The table below lists the band gaps of 10 crystals of space group Cm, calculated with LDA in PySCF 2.15.1. All crystal structures had first been relaxed with PBEsol, and the calculations were then carried out on those structures. The column for the mean atomic mass requires no calculation, as it is given by the formula of each crystal.

| crystal | mean atomic mass (u) | band gap (eV) |
|---|---|---|
| Ge2TeS | 76 | 0.444 |
| Ag2HgSiTe3S | 107 | 0.327 |
| Ge2SnTe2Se | 100 | 0.233 |
| Sn2Pb8Te5Se5 | 146 | 0.206 |
| Ge3SnTe2Se2 | 94 | 0.151 |
| Ge2Sb2Te5 | 114 | 0.000 |
| In3SbAs2 | 103 | 0.000 |
| SiSn | 73 | 0.000 |
| Cu2HgSiTe3S | 96 | 0.000 |
| Ge5Te2Se2S | 81 | 0.000 |

In this table, the mean atomic mass and the band gap show no clear relation to each other. With LDA, the calculated band gaps are usually smaller than those obtained in measurements. Whether all of these crystals can be made is not something calculations of this kind reveal, and some exist only on paper.